Table of band gaps for crystals that contain aluminium

Band gaps were calculated for 14 crystals that contain aluminium with PBEsol+D3(BJ) in VASP 6.6.1 and are collected below. Structures relaxed beforehand with r2SCAN. Mean atomic mass is not a calculated result. It follows from the formula.

```
crystal            mean atomic mass (u)  band gap (eV)
AlGaTe3 (C2/m)                       96          0.000
AlGaIn2Sb3As (Cm)                    96          0.000
AlInAs2 (I-42d)                      73          0.708
AlGa4As5 (Cm)                        68          0.692
AlGaSe3 (C2/m)                       67          0.230
AlCuAg (C2/m)                        66          0.000
SrAl2Se4 (Cccm)                      65          2.929
GaAlAs2 (Cm)                         62          0.841
Al2GaAs3 (P3m1)                      58          1.068
Al4GaAs5 (Cm)                        55          1.334
Al2Ga2SbN3 (Amm2)                    45          0.000
GaAlP2 (Cm)                          40          1.549
Al2O3 (R-3c)                         20          6.145
MgAl2O4 (spinel)                     20          5.287
```

In most rows a larger band gap goes with a lower mean atomic mass. Exception: AlInAs2 has the larger band gap (0.708 eV vs 0.000 eV for Al2Ga2SbN3), but its mean atomic mass is higher (73 u vs 45 u).